A look at density of states near the Fermi level and lattice parameter a across crystals of space group P-62m that contain silicon

Below you'll find the density of states near the Fermi level and lattice parameter a of 6 crystals of space group P-62m that contain silicon. Everything was calculated in SIESTA at the PBE level.

```json
[
  {"crystal": "Ta6Si2B", "DOS within 0.2 eV of the Fermi level (states/eV per atom)": 1.01, "a (Å)": 6.937},
  {"crystal": "Ti6Si2B", "DOS within 0.2 eV of the Fermi level (states/eV per atom)": 0.65, "a (Å)": 6.798},
  {"crystal": "YZnSi", "DOS within 0.2 eV of the Fermi level (states/eV per atom)": 0.64, "a (Å)": 6.985},
  {"crystal": "ZrRuSi", "DOS within 0.2 eV of the Fermi level (states/eV per atom)": 0.46, "a (Å)": 6.718},
  {"crystal": "Ni6Si2B", "DOS within 0.2 eV of the Fermi level (states/eV per atom)": 0.45, "a (Å)": 6.130},
  {"crystal": "NiPdSi", "DOS within 0.2 eV of the Fermi level (states/eV per atom)": 0.25, "a (Å)": 6.161}
]
```

In most cases, a crystal with a larger lattice parameter a also has a higher density of states near the Fermi level. One exception is YZnSi against Ta6Si2B: YZnSi has the larger lattice parameter a (6.985 Å versus 6.937 Å), but its density of states near the Fermi level is lower, 0.64 states/eV per atom versus 1.01 states/eV per atom. YZnSi has the largest lattice parameter a here, 6.985 Å. At the other end is Ni6Si2B, with 6.130 Å.